We calculated the ionisation energy and minimum direct gap of 15 films with (110) faces that contain oxygen with r2SCAN, using VASP 6.6.1, and list them in the table. Before these calculations, the structures were relaxed with PBEsol, which is not the method used for the values themselves.

```
crystal         crystal structure                    film  ionisation energy (eV)  minimum direct gap (eV)
La2YCu3O6(110)               C2/m                  10.8 Å                   3.928                      2.6
KTi2AlO6(110)                Amm2                   6.4 Å                   3.984                      0.7
MgO(110)                rock salt                  14.9 Å                   4.826                      2.7
Zn2SO(110)                 P4/mmm                   9.5 Å                   5.618                      1.9
CdO(110)              zinc blende                   3.6 Å                   5.863                      1.3
ZrHfO4(110)                I4_1/a                   7.1 Å                   6.082                      4.1
ZrO2(110)                       –  7 Å, Zr at the surface                   6.125                      3.8
TiO2(110)                I4_1/amd                   6.7 Å                   6.812                      2.6
Ta2O5(110)                   Cmmm                  11.1 Å                   6.814                      3.3
MoSnO4(110)                I4_1md                   4.7 Å                   6.882                      3.1
Si3SO5(110)                     –  11 Å, S at the surface                   7.381                      3.6
CaSO4(110)                  F-43m                   6.0 Å                   7.796                      5.9
NbGaO4(110)                  C2/m                   3.6 Å                   7.840                      4.1
LuVO4(110)               I4_1/amd                   9.9 Å                   8.029                      3.0
SiO2(110)                  C222_1                   4.3 Å                   8.788                      6.3
```

On the whole, the ionisation energy is higher where the minimum direct gap is larger, although the rule is not strict. Not every pair fits, however. Compared with LuVO4(110), ZrHfO4(110) has the larger minimum direct gap, 4.1 eV against 3.0 eV, and still its ionisation energy of 6.082 eV is lower than the 8.029 eV of LuVO4(110).